Below are outward shift of the neighbours and defect formation energy for 15 point defects in crystals that contain selenium. All numbers come from PET-MAD-S 1.6 calculations run in UPET 0.3.1.

| crystal | crystal structure | defect | mean outward shift of neighbours (Å) | defect formation energy (eV) |
|---|---|---|---|---|
| MgZnSeS | P3m1 | Se vacancy (next to 4 Mg), cell of 47 atoms | -0.2 | 4.3 |
| Zr2CuSe4 | spinel | Cu-on-Se antisite, cell of 28 atoms | 0.1 | 4.1 |
| Zn2SeS | P-4m2 | Se vacancy, cell of 31 atoms | -0.2 | 3.9 |
| Cd3Se2S | P-3m1 | S vacancy, cell of 23 atoms | 0.1 | 2.7 |
| K2Ag2TeSe | P4mm | K vacancy (next to 4 Ag, 4 Se and 1 Te), cell of 23 atoms | 0.0 | 2.4 |
| Sb2Se3 | – | Se-on-Sb antisite (6-fold site), sheet, cell of 30 atoms | -0.1 | 2.0 |
| GaTlSeS | – | Se vacancy, sheet, cell of 35 atoms | -0.3 | 0.8 |
| Sn2Pb3SeS4 | Cm | Sn-on-Pb antisite (site 3 of 3), cell of 30 atoms | 0.0 | 0.5 |
| BeCd3Se2S2 | Cmm2 | Cd-on-Be antisite, cell of 32 atoms | 0.3 | 0.5 |
| GeSeS | – | Se-on-S antisite, sheet, cell of 48 atoms | 0.0 | 0.2 |
| AlGaCu2Se4 | I-4 | Cu vacancy (site 2 of 2), cell of 39 atoms | -0.1 | 0.1 |
| PtSn3SeS7 | R3m | Pt-on-Sn antisite, cell of 24 atoms | -0.2 | 0.0 |
| Li3PSe2S2 | Fmm2 | S-on-Se antisite, cell of 32 atoms | -0.1 | -0.4 |
| PdSe | NiAs type | Pd vacancy, cell of 35 atoms | 0.0 | -0.4 |
| Ti3Se4 | P6_3/m | Ti vacancy, cell of 27 atoms | 0.0 | -0.9 |

Plotted against each other, outward shift of the neighbours and defect formation energy show no clear pattern for these crystals.

For these neutral defects, energies are taken with atoms exchanged with the pure elements.